Crystals of space group P2_1/m that contain oxygen: mean nearest-neighbour distances

The table below lists the mean nearest-neighbour distances of 10 crystals of space group P2_1/m that contain oxygen, calculated with PBE in VASP. Note that the mean atomic mass column comes from the chemical formula, not from the calculations.

```json
[
  {"crystal": "TaVO5", "mean atomic mass (u)": 44.6, "mean nearest-neighbour distance (Å)": 1.802},
  {"crystal": "HfSnO4", "mean atomic mass (u)": 60.2, "mean nearest-neighbour distance (Å)": 2.052},
  {"crystal": "HfGeO4", "mean atomic mass (u)": 52.5, "mean nearest-neighbour distance (Å)": 1.873},
  {"crystal": "LaLuO3", "mean atomic mass (u)": 72.4, "mean nearest-neighbour distance (Å)": 2.242},
  {"crystal": "MgSn2O3", "mean atomic mass (u)": 51.6, "mean nearest-neighbour distance (Å)": 2.103},
  {"crystal": "HfNbO4", "mean atomic mass (u)": 55.9, "mean nearest-neighbour distance (Å)": 2.065},
  {"crystal": "PbSO3", "mean atomic mass (u)": 57.5, "mean nearest-neighbour distance (Å)": 1.759},
  {"crystal": "LaSbO3", "mean atomic mass (u)": 61.7, "mean nearest-neighbour distance (Å)": 2.123},
  {"crystal": "HfSiO4", "mean atomic mass (u)": 45.1, "mean nearest-neighbour distance (Å)": 1.745},
  {"crystal": "WMoO6", "mean atomic mass (u)": 47.0, "mean nearest-neighbour distance (Å)": 1.822}
]
```

HfSiO4 shows the smallest mean nearest-neighbour distance (1.745 Å), and LaLuO3 the largest (2.242 Å). On the whole, the mean atomic mass follows the mean nearest-neighbour distance: where the mean nearest-neighbour distance is larger, the mean atomic mass is usually higher too. An exception is MgSn2O3: its mean nearest-neighbour distance (2.103 Å) is larger than that of PbSO3 (1.759 Å), yet its mean atomic mass (51.6 u) is lower than that of PbSO3 (57.5 u). The mean nearest-neighbour distance rises at every step of the series HfSiO4 1.745 Å, HfGeO4 1.873 Å, HfSnO4 2.052 Å, in which one element descends its group.